### Elastic constant C33, Young's modulus and transverse speed of sound across crystals of space group P-3m1 that contain nitrogen

Using UPET with PET-OMat-S, we obtained the elastic constant C33, Young's modulus and transverse speed of sound of 11 crystals of space group P-3m1 that contain nitrogen, listed in the table below.

| crystal | C33 (GPa) | Young's modulus (GPa) | transverse speed of sound (km/s) |
|---|---|---|---|
| VMo3N4 | 743.17 | 533 | 5.05 |
| AlWN2 | 722.47 | 491 | 4.33 |
| ZrWN2 | 663.21 | 476 | 4.15 |
| HfTiN2 | 505.04 | 316 | 3.62 |
| HfNb2CN2 | 356.88 | 318 | 3.58 |
| Sc5RuN6 | 334.86 | 285 | 4.69 |
| HfTa2N3 | 333.60 | 219 | 2.34 |
| ScIn2N3 | 318.89 | 243 | 3.70 |
| ZrCr2N3 | 279.50 | 312 | 4.41 |
| InBi2N3 | 222.64 | 142 | 2.29 |
| Zr8Al4CN3 | 219.86 | 203 | 3.87 |

Crystals with a higher elastic constant C33 mostly have a higher Young's modulus as well. HfTa2N3 and ZrCr2N3 go against this tendency. HfTa2N3 has the higher elastic constant C33 (333.60 GPa against 279.50 GPa), yet its Young's modulus, 219 GPa, is lower than that of ZrCr2N3, 312 GPa. No crystal in the table exceeds the elastic constant C33 of VMo3N4, and none falls below that of Zr8Al4CN3.